# Table of minimum direct gaps for crystals that contain zinc

For 20 crystals that contain zinc, I calculated the minimum direct gaps with PW91 as implemented in Quantum ESPRESSO. The results are collected in the following table. Before these calculations, I relaxed all structures with PBE. The column with the mean atomic mass is determined by the formula of each crystal rather than by the calculations.

| crystal | structure | mean atomic mass (u) | minimum direct gap (eV) |
|---|---|---|---|
| ZnPbTeSe | P3m1 | 119.8 | 0.93 |
| ZnS | P6_3mc | 48.7 | 2.00 |
| Zn4CdSe5 | I-4m2 | 76.9 | 0.87 |
| CdZnS2 | P3m1 | 60.5 | 1.27 |
| ZnS | zinc blende | 48.7 | 1.97 |
| ZnO | wurtzite | 40.7 | 0.76 |
| ZnPbS2 | P3m1 | 84.2 | 1.68 |
| ZnCl2 | rutile | 45.4 | 2.93 |
| Zn3TeSeS | P3m1 | 72.5 | 0.31 |
| ZrZn4Si2GeN8 | P1 | 37.1 | 2.75 |
| ZnS | R3m | 48.7 | 1.99 |
| MgZn4Se2S3 | R3m | 54.0 | 1.40 |
| HfZn4Si2GeN8 | P1 | 42.6 | 2.73 |
| ZnHgS2 | P3m1 | 82.5 | 0.30 |
| ZnBeTeSe | P3m1 | 70.2 | 1.27 |
| Zn3TeS2 | I-4m2 | 64.6 | 1.03 |
| ZnCd5SeS5 | P3m1 | 72.2 | 0.66 |
| ZnS | wurtzite | 48.7 | 2.03 |
| MgZnSi2N4 | Pc | 25.2 | 3.89 |
| MgZn3O4 | Amm2 | 35.6 | 1.30 |

The mean atomic mass and the minimum direct gap mostly move in opposite directions in this table: a higher mean atomic mass usually goes with a smaller minimum direct gap. This does not hold for ZnPbS2 and ZnO. Although the mean atomic mass of ZnPbS2 is higher (84.2 u compared with 40.7 u), its minimum direct gap of 1.68 eV is larger than the 0.76 eV of ZnO.